Band gaps in a set of crystals that contain oxygen

We calculated the band gaps of 10 crystals that contain oxygen with SCAN, using GPAW. The results are summarized in the table. All geometries had been relaxed with LDA prior to the calculations reported here. Mean atomic masses are derived from the formulas and are not outputs of the calculations.

| crystal | structure | mean atomic mass (u) | band gap (eV) |
|---|---|---|---|
| Li2CuO2 | C2/c | 22 | 0.0 |
| MoGeO4 | Cmmm | 39 | 0.0 |
| RbKSn2O3 | R-3m | 59 | 1.2 |
| ZrGeO3 | cubic perovskite | 42 | 1.7 |
| Zr2SnPbO6 | Pmm2 | 60 | 1.8 |
| ZrGeO4 | Cmmm | 38 | 2.0 |
| BaTiO3 | cubic perovskite | 47 | 2.3 |
| ScAlCu2O4 | P-3m1 | 33 | 2.4 |
| Ba2ZrTiO6 | Fm-3m | 51 | 2.9 |
| ScAlGa2O6 | R3 | 31 | 4.7 |

Across these entries, the mean atomic mass and the band gap vary without an evident pattern between them.